### Minimum direct gap, ionisation energy and electron affinity computed for a set of films with (11-20) faces

For 12 films with (11-20) faces, the minimum direct gap, ionisation energy and electron affinity were calculated with HSEsol using the unnamed plane-wave code, and the results are given below. The geometries had been relaxed with a different method, PBEsol, prior to these calculations.

| crystal | crystal structure | film | minimum direct gap (eV) | ionisation energy (eV) | electron affinity (eV) |
|---|---|---|---|---|---|
| GaAlP2(11-20) | R3m | 7.7 Å | 2.3 | 6.1 | 4.16 |
| Al2TeC(11-20) | R3m | 5.4 Å | 0.8 | 4.8 | 4.03 |
| CuScO2(11-20) | P6_3/mmc | 4.8 Å | 3.3 | 4.8 | 1.59 |
| Zn3Hg2S5(11-20) | R3m | 5.9 Å | 2.7 | 6.6 | 3.86 |
| MgZn3O4(11-20) | R3m | 6.4 Å | 3.3 | 6.8 | 3.55 |
| Pb5TeSeS3(11-20) | R3m | 4.3 Å | 2.1 | 5.1 | 3.06 |
| Y3AlN4(11-20) | R-3m | 5.0 Å | 0.9 | 3.4 | 2.48 |
| Mg3ZnO4(11-20) | R-3m | 7.5 Å | 2.8 | 5.5 | 2.68 |
| Mg2Zn2CdS5(11-20) | R3m | 3.9 Å | 3.6 | 6.8 | 3.24 |
| Al4SbAsP2(11-20) | R3m | 10.0 Å | 1.3 | 5.4 | 4.51 |
| InAgO2(11-20) | R-3m | 8.2 Å | 1.7 | 5.8 | 4.13 |
| GaAlN2(11-20) | R3m | 7.8 Å | 3.1 | 6.4 | 3.29 |

As a tendency, the ionisation energy was higher for crystals with a larger minimum direct gap. One exception was CuScO2(11-20): its minimum direct gap was larger than that of GaAlP2(11-20) (3.3 eV against 2.3 eV), yet its ionisation energy was lower (4.8 eV against 6.1 eV). Of all entries, the minimum direct gap of Mg2Zn2CdS5(11-20) was largest (3.6 eV), and that of Al2TeC(11-20) was smallest (0.8 eV). The 3 crystals that contain magnesium had a mean minimum direct gap of 3.2 eV, the others one of 2.0 eV.